### Effective electron mass, effective hole mass and formation energy of crystals that contain zinc

The effective electron mass, effective hole mass and formation energy given here for 14 crystals that contain zinc are results of r2SCAN calculations run in VASP 6.6.1.

```json
[
  {"crystal": "Zn2Cd2HgTe5 (Cm)", "electron mass (mₑ)": 0.08, "hole mass (mₑ)": 0.2, "formation energy (eV/atom)": -0.48},
  {"crystal": "ZnCd2O3 (Cmc2_1)", "electron mass (mₑ)": 0.08, "hole mass (mₑ)": 0.2, "formation energy (eV/atom)": -1.34},
  {"crystal": "Mg2ZnCdHg2Te6 (Pmn2_1)", "electron mass (mₑ)": 0.10, "hole mass (mₑ)": 0.2, "formation energy (eV/atom)": -0.59},
  {"crystal": "Zn4TeSe3 (P3m1)", "electron mass (mₑ)": 0.13, "hole mass (mₑ)": 0.3, "formation energy (eV/atom)": -0.75},
  {"crystal": "SrZn2AsP (P4mm)", "electron mass (mₑ)": 0.21, "hole mass (mₑ)": 0.4, "formation energy (eV/atom)": -0.70},
  {"crystal": "Zn3SeS2 (P3m1)", "electron mass (mₑ)": 0.18, "hole mass (mₑ)": 0.4, "formation energy (eV/atom)": -0.93},
  {"crystal": "TiZnN2 (P3m1)", "electron mass (mₑ)": 1.69, "hole mass (mₑ)": 0.4, "formation energy (eV/atom)": -1.06},
  {"crystal": "ZnPb3SeS3 (Pm)", "electron mass (mₑ)": 0.62, "hole mass (mₑ)": 0.6, "formation energy (eV/atom)": -0.58},
  {"crystal": "MgZnCdO3 (P3m1)", "electron mass (mₑ)": 0.23, "hole mass (mₑ)": 0.8, "formation energy (eV/atom)": -1.87},
  {"crystal": "ZnCdSiO4 (Imma)", "electron mass (mₑ)": 0.30, "hole mass (mₑ)": 1.1, "formation energy (eV/atom)": -2.03},
  {"crystal": "HfZn4SnO8 (P2/m)", "electron mass (mₑ)": 0.28, "hole mass (mₑ)": 1.1, "formation energy (eV/atom)": -2.14},
  {"crystal": "Mg4Zn3O7 (C2/m)", "electron mass (mₑ)": 0.31, "hole mass (mₑ)": 1.4, "formation energy (eV/atom)": -2.41},
  {"crystal": "Ca2ZnO3 (P-6m2)", "electron mass (mₑ)": 0.36, "hole mass (mₑ)": 1.9, "formation energy (eV/atom)": -2.53},
  {"crystal": "RbZn2BO3F2 (R32)", "electron mass (mₑ)": 0.53, "hole mass (mₑ)": 2.0, "formation energy (eV/atom)": -2.38}
]
```

In general, the formation energy is lower where the effective hole mass is larger. ZnPb3SeS3 and ZnCd2O3 are one exception to this tendency: ZnPb3SeS3 has the larger effective hole mass (0.6 mₑ against 0.2 mₑ), yet its formation energy is higher (-0.58 eV/atom against -1.34 eV/atom). The 7 crystals that contain oxygen have a mean effective hole mass of 1.2 mₑ. The others have a mean effective hole mass of 0.4 mₑ.

The calculations say nothing about whether each crystal can actually be made. Several of them are hypothetical.